For 10 crystals of the 2H-MoS2 type, the density and lattice parameter a were calculated with PBE+D3(BJ) using the unnamed code, and the results are given below.

```
crystal  density (g/cm³)  a (Å)
SnSe2                6.3   3.83
WS2                  7.9   3.15
SiS2                 2.9   3.21
MoTe2                8.0   3.50
WSe2                 9.5   3.28
GeS2                 4.2   3.43
PbI2                 6.2   4.40
HgI2                 7.1   4.17
SnS2                 4.6   3.59
MoS2                 5.1   3.15
```

- A steady rise of the lattice parameter a is found along the series SiS2 3.21 Å, GeS2 3.43 Å, SnS2 3.59 Å, in which a single element is replaced by the next one down its group.
- The density and the lattice parameter a appear to be unrelated for the crystals listed here.
- Averaged over the 5 crystals that contain sulfur, the lattice parameter a is 3.31 Å. For the other crystals the average is 3.84 Å.